**Calculated effective hole mass and formation energy for crystals that contain lithium**

Here we have 8 crystals that contain lithium, and for each of them the effective hole mass and formation energy as calculated with PBE. The calculations were run in VASP 6.6.1.

| crystal | structure | hole mass (mₑ) | formation energy (eV/atom) |
|---|---|---|---|
| LiPtClO6 | P312 | 1.7 | -0.18 |
| LiAg3O2 | R-3m | 0.6 | -0.55 |
| Li3Sb | Fm-3m | 0.3 | -0.64 |
| Li2AgAuPd2O4 | Pmm2 | 0.4 | -0.68 |
| Li3PSe2S2 | Fmm2 | 1.2 | -0.85 |
| Li6LaYP4 | P2/m | 0.4 | -1.03 |
| KLi2AuO2 | Ama2 | 0.8 | -1.11 |
| SrLi8MgB4O12 | P2/m | 5.7 | -2.41 |

No crystal in the table exceeds SrLi8MgB4O12 in effective hole mass, which reaches 5.7 mₑ there, and none falls below Li3Sb, at 0.3 mₑ. We see no systematic link between the effective hole mass and the formation energy among these crystals.